# Calculated band gap, density and volume per atom of crystals of space group P-43m

Calculations with OFR2 in VASP supplied the band gap, density and volume per atom shown below for 12 crystals of space group P-43m. The column of mean atomic mass is fixed by the formula of each crystal and is not a computed result.

| crystal | mean atomic mass (u) | band gap (eV) | density (g/cm³) | volume per atom (Å³) |
|---|---|---|---|---|
| ScB3N4 | 16.7 | 3.0 | 3.513 | 7.88 |
| Si4Ge3C | 42.8 | 0.0 | 3.963 | 17.93 |
| Cu3AsS4 | 49.2 | 0.0 | 4.527 | 18.05 |
| Nb4Co4Si3Ge | 63.7 | 1.0 | 7.243 | 14.60 |
| Nb4Co4SiGe3 | 71.1 | 1.1 | 7.944 | 14.86 |
| Ti4PdPt3Ge4 | 97.8 | 1.0 | 9.405 | 17.27 |
| Cd4TeSe3 | 101.8 | 0.7 | 5.701 | 29.64 |
| Zr4PdPt3Ge4 | 112.3 | 1.0 | 9.706 | 19.20 |
| Cd4Te3Se | 113.9 | 0.8 | 5.798 | 32.63 |
| InAu4Pd7 | 137.3 | 0.0 | 12.011 | 18.98 |
| Hf4PdPt3Ge4 | 141.3 | 1.0 | 12.454 | 18.85 |
| In7Au4Pd | 141.5 | 0.0 | 10.483 | 22.42 |

As a rule, though not without exceptions, the crystals whose volume per atom is larger also have the higher mean atomic mass. Compared with Hf4PdPt3Ge4, Cd4TeSe3 has the larger volume per atom (29.64 Å³ against 18.85 Å³) and yet the lower mean atomic mass (101.8 u against 141.3 u).